## Net spin moment per atom and band gap on the k-point mesh of crystals of four elements

For 10 crystals of four elements, the table gives the net spin moment per atom and band gap on the k-point mesh as calculated in VASP at the r2SCAN level. Structure relaxation was done separately, with PBE+U, before these runs. Gaps under 0.1 eV are given as zero. Unlike the other columns, the mean atomic mass is fixed by the formula alone. Calculations of this kind do not show whether all of these crystals can be made. Some of them exist only on paper.

```
crystal              net moment per atom (μB)  gap on the k-point mesh (eV)  mean atomic mass (u)
Cs2RbCo2F7 (Fmmm)                       0.000                          1.89                  50.2
Rb2InFeO4 (P2_1/m)                      0.000                          1.78                  50.7
Sr3MnRhO6 (C2/c)                        0.000                          0.75                  47.0
NaNi2BiF8 (I422)                        0.333                          2.21                  41.8
Cs3RbFe2O5 (C2/c)                       0.000                          2.34                  61.4
RbCrGaO4 (Imm2)                         0.285                          1.08                  38.7
KV3Ge2O9 (P6_3/mmc)                     0.400                          0.49                  32.1
CaMnInF7 (C2/c)                         0.500                          2.07                  34.3
CrCuAgF6 (P4_2nm)                       0.222                          0.11                  37.5
MgCrCuO4 (Pnma)                         0.143                          0.00                  29.1
```

Averaged over the 4 crystals that contain rubidium, the net spin moment per atom is 0.071 μB. For the rest it is 0.266 μB. There is a tendency for the net spin moment per atom to be smaller when the mean atomic mass is higher. NaNi2BiF8 and MgCrCuO4 go against this tendency. NaNi2BiF8 has the higher mean atomic mass (41.8 u against 29.1 u), yet its net spin moment per atom is larger: 0.333 μB against 0.143 μB.